The table lists the mean nearest-neighbour distance and lattice parameter c of 11 crystals of space group P6_3/mcm that contain silicon, calculated with PET-OMat-S in UPET. No calculation is needed for the mean atomic mass, which the formula fixes.

```
crystal	mean atomic mass (u)	mean nearest-neighbour distance (Å)	c (Å)
Fe5Si3	45.4	2.319	4.67
Mn5Si3	44.9	2.351	4.69
V5Si3	42.4	2.449	4.82
Mo5Si3	70.5	2.518	5.06
Ti5Si3	40.4	2.564	5.13
Ta5Si3	123.6	2.610	5.23
Ru5Si3	73.7	2.416	5.24
Zr3W2Si3	90.7	2.682	5.27
Nb5Si3	68.6	2.623	5.30
Zr5Si3	67.5	2.747	5.57
Sc5Si3	38.6	2.747	5.83
```

In this set, the lattice parameter c is largest for Sc5Si3 (5.83 Å) and smallest for Fe5Si3 (4.67 Å). As the mean nearest-neighbour distance rises, the lattice parameter c mostly rises too, though not in every case. Mo5Si3 runs against this trend: its mean nearest-neighbour distance is larger than that of Ru5Si3 (2.518 Å against 2.416 Å), yet its lattice parameter c, at 5.06 Å, is smaller than the 5.24 Å of Ru5Si3.